Table of density of states near the Fermi level and work function: films that contain titanium

Below are the density of states near the Fermi level and work function of 6 films that contain titanium, all calculated in Quantum ESPRESSO at the BLYP level. Structures: relaxed with PBE before these calculations.

```
crystal        crystal structure                     film  DOS within 0.2 eV of the Fermi level (states/eV per atom)  work function (eV)
Ti2Ta3C5(001)                  –  11 Å, Ti at the surface                                                      0.413               3.656
TiAl(11-20)              WC type                   10.1 Å                                                      0.894               3.107
TiSi(100)                   Pnma                   13.1 Å                                                      0.564               2.750
TiN(110)               rock salt                    6.0 Å                                                      0.552               3.106
TiAl3(100)                I4/mmm                   11.5 Å                                                      0.658               3.955
TiTa2C3(010)                Immm                    8.9 Å                                                      0.264               3.350
```

TiAl(11-20) has the highest density of states near the Fermi level in the table, 0.894 states/eV per atom, and TiTa2C3(010) the lowest, 0.264 states/eV per atom. Here work function and density of states near the Fermi level vary without a clear connection. Similar in work function, at 3.107 eV and 3.106 eV, TiAl(11-20) and TiN(110) differ clearly in density of states near the Fermi level, at 0.894 states/eV per atom and 0.552 states/eV per atom.